### Crystals of space group R3: bulk modulus, entropy at 298 K and static permittivity

Below are 9 crystals of space group R3. For each one, the table shows the bulk modulus, entropy at 298 K and static permittivity that come out of our PBEsol calculations in VASP.

```json
[
  {"crystal": "Ba3Al3SiGe2H3", "bulk modulus (GPa)": 51.7, "entropy at 298 K (J/(K·mol of atoms))": 26.06, "static relative permittivity": 20.22},
  {"crystal": "BaSr2Al3Ge3H3", "bulk modulus (GPa)": 51.9, "entropy at 298 K (J/(K·mol of atoms))": 26.10, "static relative permittivity": 20.32},
  {"crystal": "TiCd2SnO6", "bulk modulus (GPa)": 152.7, "entropy at 298 K (J/(K·mol of atoms))": 21.59, "static relative permittivity": 17.49},
  {"crystal": "Mg2TiSnO6", "bulk modulus (GPa)": 159.9, "entropy at 298 K (J/(K·mol of atoms))": 16.12, "static relative permittivity": 14.81},
  {"crystal": "MgCdGe2O6", "bulk modulus (GPa)": 167.0, "entropy at 298 K (J/(K·mol of atoms))": 17.14, "static relative permittivity": 12.08},
  {"crystal": "MgZnGe2O6", "bulk modulus (GPa)": 179.3, "entropy at 298 K (J/(K·mol of atoms))": 16.02, "static relative permittivity": 13.03},
  {"crystal": "Mg2SiGeO6", "bulk modulus (GPa)": 189.2, "entropy at 298 K (J/(K·mol of atoms))": 12.58, "static relative permittivity": 10.13},
  {"crystal": "AlGa3O6", "bulk modulus (GPa)": 224.7, "entropy at 298 K (J/(K·mol of atoms))": 15.22, "static relative permittivity": 13.78},
  {"crystal": "Al3GaO6", "bulk modulus (GPa)": 236.9, "entropy at 298 K (J/(K·mol of atoms))": 11.96, "static relative permittivity": 11.34}
]
```

When the static permittivity goes up, the entropy at 298 K mostly goes up with it. Compare AlGa3O6 with MgCdGe2O6. With 13.78 against 12.08, AlGa3O6 has the higher static permittivity, yet its entropy at 298 K of 15.22 J/(K·mol of atoms) comes out lower than the 17.14 J/(K·mol of atoms) we find for MgCdGe2O6. The static permittivity runs from 10.13 for Mg2SiGeO6 up to 20.32 for BaSr2Al3Ge3H3.

These results leave open whether every crystal in the list can be made, and some of them exist only on paper.